### Results for crystals of space group P-3m1: Young's modulus and mean nearest-neighbour distance

This table collects calculated Young's modulus and mean nearest-neighbour distance for 10 crystals of space group P-3m1. The calculations used LDA and were carried out in SIESTA 5.4.2.

| crystal | Young's modulus (GPa) | mean nearest-neighbour distance (Å) |
|---|---|---|
| Sc2AlN3 | 414 | 2.138 |
| PtPb2 | 42 | 2.771 |
| HfSnS4 | 67 | 2.546 |
| ZrMoN2 | 490 | 2.199 |
| Sc2InN3 | 332 | 2.232 |
| ZnCd2F6 | 81 | 2.186 |
| Al6Ni2Ru | 131 | 2.422 |
| HfMoN2 | 528 | 2.194 |
| K2BaS2 | 42 | 3.039 |
| Sc2GaN3 | 322 | 2.171 |

The largest and smallest values of mean nearest-neighbour distance are found for K2BaS2 (3.039 Å) and Sc2AlN3 (2.138 Å) respectively. Crystals with a larger mean nearest-neighbour distance tend to have a lower Young's modulus, though not without exception. ZrMoN2 is an exception to this: its mean nearest-neighbour distance is larger than that of Sc2GaN3 (2.199 Å against 2.171 Å), yet its Young's modulus is higher (490 GPa against 322 GPa). The mean nearest-neighbour distance is almost equal for ZnCd2F6 and HfMoN2, at 2.186 Å and 2.194 Å. Their Young's modulus differs clearly, with 81 GPa against 528 GPa.